This table covers 6 crystals of the Cu3Au type. For each, it gives the density of states near the Fermi level and Fermi velocity. We calculated them with WC in SIESTA 5.4.2. The geometries come from an earlier relaxation with PBEsol.

| crystal | DOS within 0.2 eV of the Fermi level (states/eV per atom) | mean Fermi velocity (×10⁵ m/s) |
|---|---|---|
| Fe3Pt | 1.07 | 3.27 |
| TaCo3 | 0.97 | 2.62 |
| Ni3Pt | 1.59 | 2.61 |
| AlNi3 | 0.95 | 2.29 |
| GaNi3 | 0.97 | 2.27 |
| Mn3Ge | 1.10 | 1.88 |

The Fermi velocity and the density of states near the Fermi level show no clear relation in this table. The lowest density of states near the Fermi level belongs to AlNi3 (0.95 states/eV per atom). The highest belongs to Ni3Pt (1.59 states/eV per atom).